Calculated volume per atom, density of states near the Fermi level and density for crystals of two elements

What follows is a table of 8 crystals of two elements. For each, the volume per atom, density of states near the Fermi level and density come from calculations with PBE, carried out in the unnamed plane-wave code.

| crystal | structure | volume per atom (Å³) | DOS within 0.2 eV of the Fermi level (states/eV per atom) | density (g/cm³) |
|---|---|---|---|---|
| W2B | I4/mcm | 12.4 | 0.6 | 16.9 |
| Zr3C2 | P6_3/mmc | 15.9 | 0.2 | 6.2 |
| WMo | R-3m | 16.4 | 0.8 | 14.2 |
| AlAg | R-3m | 17.0 | 0.4 | 6.6 |
| Hf2Cu | I4/mmm | 18.9 | 0.5 | 12.3 |
| ZnSn | I-4m2 | 23.1 | 0.5 | 6.6 |
| GaSn | CsCl type | 23.7 | 0.5 | 6.6 |
| PbBi | C2/m | 35.0 | 0.6 | 9.9 |

- The density ranges from 6.2 g/cm³ for Zr3C2 up to 16.9 g/cm³ for W2B.
- As a rule of thumb, the density of states near the Fermi level follows the density here. A crystal whose density is higher mostly has a density of states near the Fermi level that is higher.
- Compare W2B and WMo: the density is higher for W2B (16.9 g/cm³, against 14.2 g/cm³), while the density of states near the Fermi level is lower (0.6 states/eV per atom, against 0.8 states/eV per atom).